**Table of mean nearest-neighbour distance and effective electron mass for crystals of three elements**

The mean nearest-neighbour distance and effective electron mass in this table rest on calculations with PBE in GPAW 26.7.0 and cover 7 crystals of three elements.

| crystal | structure | mean nearest-neighbour distance (Å) | electron mass (mₑ) |
|---|---|---|---|
| GeCO4 | F-43m | 1.4372 | 0.531 |
| HfSi4C5 | R3m | 1.9129 | 0.714 |
| Si3SnC4 | Amm2 | 1.9280 | 0.289 |
| Cr2CdS4 | spinel | 2.4358 | 0.245 |
| CaMgS2 | P4/mmm | 2.7527 | 0.334 |
| Cd5Pb3Te8 | Cm | 2.8908 | 0.231 |
| KMgP | P4/nmm | 2.9018 | 0.199 |

A larger mean nearest-neighbour distance generally goes along with a smaller effective electron mass in this table, although the trend is not strict. One exception involves HfSi4C5 and GeCO4. The mean nearest-neighbour distance of HfSi4C5 (1.9129 Å) exceeds that of GeCO4 (1.4372 Å), while its effective electron mass (0.714 mₑ) is larger than that of GeCO4 (0.531 mₑ). KMgP shows the largest mean nearest-neighbour distance in the table, at 2.9018 Å, while GeCO4 shows the smallest mean nearest-neighbour distance, at 1.4372 Å. HfSi4C5 and Si3SnC4 have nearly the same mean nearest-neighbour distance (1.9129 Å and 1.9280 Å) but clearly different effective electron masses (0.714 mₑ and 0.289 mₑ).